### Computed formation energy, minimum direct gap and volume per atom for crystals that contain fluorine

Using VASP at the r2SCAN level, the formation energy, minimum direct gap and volume per atom were worked out for 11 crystals that contain fluorine, as the table shows.

```
crystal              formation energy (eV/atom)  minimum direct gap (eV)  volume per atom (Å³)
Ga4N3F3 (Cm)                              -1.27                    1.192                11.148
CsRbPdBr5F (Imm2)                         -1.44                    1.027                31.991
PbClF (P6_3/mmc)                          -1.96                    3.950                21.083
Rb2PdF6 (Fm-3m)                           -2.35                    2.712                17.151
CsKH2F4 (I422)                            -2.40                    7.292                16.163
Li3ScCl4F2 (I4/mmm)                       -2.58                    4.846                25.025
KInF4 (I-4m2)                             -2.75                    4.847                16.557
NbTlF8 (Amm2)                             -2.76                    2.882                13.451
ScAgF4 (R-3m)                             -3.19                    2.945                13.068
BaSiF6 (R-3m)                             -3.84                    8.778                12.993
Ba3CaF8 (Pm-3m)                           -4.18                    6.652                18.068
```

Crystals with a higher formation energy mostly had a smaller minimum direct gap. One exception was CsKH2F4 compared with ScAgF4. Its formation energy was higher, at -2.40 eV/atom versus -3.19 eV/atom, but its minimum direct gap, at 7.292 eV, was larger than the 2.945 eV of ScAgF4.